What follows are 10 crystals of space group P2_1/m with their lattice parameter b and volume per atom. Every value comes from our own PBE calculations in CP2K.

\begin{tabular}{lrr}
\hline
crystal & b (Å) & volume per atom (Å³) \\
\hline
GeSn2As4 & 4.2440 & 31.85 \\
GeSn2P4 & 4.0778 & 28.48 \\
Zn2SeS & 3.7420 & 23.51 \\
Si4Ge3Sn & 4.0526 & 23.49 \\
HfTiS4 & 3.6842 & 18.82 \\
ZrTaSi2 & 3.7908 & 16.46 \\
GeSn2N4 & 3.3604 & 15.79 \\
Ti2NiPtSi2 & 3.7428 & 14.11 \\
YGa2N3 & 3.2118 & 13.49 \\
Si2GeN4 & 2.9883 & 11.33 \\
\hline
\end{tabular}

On the whole, the lattice parameter b goes up as the volume per atom goes up. Expect some exceptions. Take Zn2SeS (volume per atom 23.51 Å³, lattice parameter b 3.7420 Å) and ZrTaSi2 (volume per atom 16.46 Å³, lattice parameter b 3.7908 Å). The first has the larger volume per atom, but its lattice parameter b is smaller, which goes against the trend.

No crystal in the table has a volume per atom above that of GeSn2As4 (31.85 Å³) or below that of Si2GeN4 (11.33 Å³). For the 3 entries that contain nitrogen, the mean volume per atom comes to 13.54 Å³. For all other entries it is 22.39 Å³.